Table of gap between filled and empty levels and maximum atomic spin moment for point defects in crystals that contain gallium

Listed here are 8 point defects in crystals that contain gallium with their gap between filled and empty levels and maximum atomic spin moment, as calculated with HSE06 in VASP. Before these calculations I relaxed the crystal structures with a different method, r2SCAN.

```
crystal    crystal structure                                             defect  gap between filled and empty levels (eV)  max. spin moment of an atom (μB)
AlGaIn2O6              P-6m2                       In vacancy, cell of 29 atoms                                     0.000                              0.38
Ga2PN                   P3m1          P vacancy (site 1 of 2), cell of 31 atoms                                     0.000                              0.11
GaInF6                   R-3                         Cd-doped, cell of 32 atoms                                     0.000                              0.15
GaAlP2                  P3m1                         Pb-doped, cell of 36 atoms                                     0.000                              0.09
Ga2InAs3                Pmm2                As-on-In antisite, cell of 24 atoms                                     0.243                              0.00
GaAlAs2                  R3m  As-on-Ga antisite (site 2 of 2), cell of 32 atoms                                     0.355                              0.00
Al2GaAsP2              I-4m2                                             10% Pb                                     0.486                              0.11
ScAl2GaN4                 Pm                   N interstitial, cell of 33 atoms                                     1.924                              0.30
```

The gap between filled and empty levels does not follow the maximum atomic spin moment in any clear way here.